# Results for crystals of space group P2_1/m: volume per atom and band gap

For 15 crystals of space group P2_1/m, volume per atom and band gap were calculated with r2SCAN+rVV10 in the unnamed code. The table sums up what came out. The mean atomic mass in the table is not a calculated result. It follows directly from the formula.

\begin{tabular}{lrrr}
\hline
crystal & volume per atom (Å³) & band gap (eV) & mean atomic mass (u) \\
\hline
MgSnO2 & 15.7 & 2.0 & 43.8 \\
CdSnO2 & 16.7 & 0.7 & 65.8 \\
GePbSe2 & 26.5 & 0.3 & 109.4 \\
NiPtSiGe & 14.1 & 0.0 & 88.6 \\
Al2Ni & 13.2 & 0.0 & 37.6 \\
Pt2SiGe & 15.6 & 0.0 & 122.7 \\
Ni2SiGe & 12.5 & 0.0 & 54.5 \\
ZrSe3 & 24.1 & 0.6 & 82.0 \\
Ti2BC & 10.5 & 0.0 & 29.6 \\
V2O5 & 11.1 & 1.8 & 26.0 \\
Al2Cu & 14.1 & 0.0 & 39.2 \\
GeSnSe2 & 25.6 & 0.9 & 87.3 \\
Sn2Te & 36.2 & 0.0 & 121.7 \\
Ge2SeS & 22.4 & 1.2 & 64.1 \\
Sn3Se3S & 26.1 & 0.0 & 89.3 \\
\hline
\end{tabular}

In most cases a higher mean atomic mass goes along with a larger volume per atom. Pt2SiGe goes against this: its mean atomic mass is higher than that of GeSnSe2 (122.7 u against 87.3 u), yet its volume per atom is smaller (15.6 Å³ against 25.6 Å³). The same kind of exception shows up for NiPtSiGe and Ge2SeS. Although NiPtSiGe has the higher mean atomic mass of the two (88.6 u vs. 64.1 u), its volume per atom of 14.1 Å³ is smaller than the 22.4 Å³ of Ge2SeS. Taking the 5 crystals that contain selenium as one group, their mean volume per atom is 24.9 Å³, while the rest of the table averages 16.0 Å³. Although NiPtSiGe and GeSnSe2 nearly match in mean atomic mass, at 88.6 u and 87.3 u, they are well apart in volume per atom, at 14.1 Å³ and 25.6 Å³. The largest volume per atom in the table belongs to Sn2Te, at 36.2 Å³, and the smallest to Ti2BC, at 10.5 Å³.